**Results for crystals that contain palladium: Young's modulus, Poisson's ratio and minimum optical phonon frequency**

The table lists 15 crystals that contain palladium with their Young's modulus, Poisson's ratio and minimum optical phonon frequency, all calculated with PBE in VASP.

```
crystal                Young's modulus (GPa)  Poisson's ratio  min. optical phonon at Γ (cm⁻¹)
Pd2TeSe (P-6m2)                         33.0             0.45                            75.42
NiPdGe2 (Pmm2)                          99.7             0.37                            92.97
NiPd (WC type)                         137.8             0.37                           115.17
NiAg2Pd (Pmmm)                         102.2             0.36                            82.15
NiPdBi2 (P-3m1)                         79.2             0.36                            87.94
Cu3Pd (Cu3Au type)                     130.2             0.35                           143.05
CoPdSi (half-Heusler)                  158.8             0.35                           232.96
NiPd (P4/mmm)                          182.9             0.33                           180.43
CaPd2 (cubic Laves)                     99.3             0.32                            64.38
Ti2ZnPd (P4mm)                         141.6             0.32                           146.60
Pd3Ru (Cu3Au type)                     223.8             0.31                           151.06
ZrTiPd2Sn2 (P-4m2)                     134.5             0.31                            95.27
Ni3Pd (Cu3Au type)                     215.1             0.31                           159.37
CaPdBr6 (R-3)                           23.2             0.30                            53.10
ScPdSb (half-Heusler)                  119.1             0.30                           162.89
```

The minimum optical phonon frequency ranges from 53.10 cm⁻¹ for CaPdBr6 up to 232.96 cm⁻¹ for CoPdSi. In most cases a crystal whose minimum optical phonon frequency is higher than another's also has a Young's modulus that is higher. CoPdSi and Pd3Ru go the other way. Although the minimum optical phonon frequency of CoPdSi is higher (232.96 cm⁻¹ versus 151.06 cm⁻¹), its Young's modulus of 158.8 GPa is lower than the 223.8 GPa found for Pd3Ru. A further case is ScPdSb compared with NiPd (WC type). Although ScPdSb has the higher minimum optical phonon frequency of the two, at 162.89 cm⁻¹ against 115.17 cm⁻¹, it shows the lower Young's modulus, 119.1 GPa against 137.8 GPa.